The defect formation energy and outward shift of the neighbours of point defects in crystals that contain germanium from calculation

For 14 point defects in crystals that contain germanium, the defect formation energy and outward shift of the neighbours listed in the table are results of calculations carried out with MACE at the MACE-MPA-0 level.

| crystal | crystal structure | defect | defect formation energy (eV) | mean outward shift of neighbours (Å) |
|---|---|---|---|---|
| SiGeSn | P3m1 | Si-on-Sn antisite (next to 1 Ge and 3 Si), cell of 24 atoms | −0.1 | −0.16 |
| RuGe | P2_13 | Ru vacancy, cell of 31 atoms | 0.3 | −0.05 |
| GeSnO4 | Pnc2 | Ge-on-Sn antisite, cell of 24 atoms | 0.4 | −0.10 |
| Cr2SiGeSe6 | – | Ge-on-Cr antisite, sheet, cell of 30 atoms | 0.9 | 0.19 |
| Ga4GeO8 | C2/m | Ge-on-Ga antisite (4-fold site), cell of 26 atoms | 1.0 | −0.07 |
| W2Si3Ge | Amm2 | Ge vacancy, cell of 35 atoms | 1.2 | −0.03 |
| Ti4Co7Ge6 | Im-3m | Ge-on-Co antisite (4-fold site), cell of 34 atoms | 1.3 | 0.19 |
| GeBi2Te4 | – | Ge-on-Te antisite (next to 6 Bi), sheet, cell of 28 atoms | 1.6 | −0.14 |
| Ge3Sn | P6_3mc | Sn vacancy, cell of 31 atoms | 1.7 | −0.40 |
| SiGe | R3m | Ge vacancy (site 2 of 5), cell of 29 atoms | 2.0 | −0.59 |
| IrGeP | Pmn2_1 | Ge-on-Ir antisite, cell of 24 atoms | 2.2 | 0.09 |
| Si2GeSnO8 | Imm2 | O vacancy (site 3 of 4), cell of 35 atoms | 4.8 | 0.15 |
| In2SiGeO7 | Cm | O vacancy (site 4 of 5), cell of 32 atoms | 5.2 | 0.03 |
| Si3GeO8 | P2/m | Si vacancy (site 2 of 2), cell of 47 atoms | 13.2 | 0.14 |

Knowing the defect formation energy of a crystal in this set says little about its outward shift of the neighbours, since the two vary without any evident pattern.

Throughout, the defects are taken to be neutral, and their energies are referred to the pure elements with which atoms are exchanged.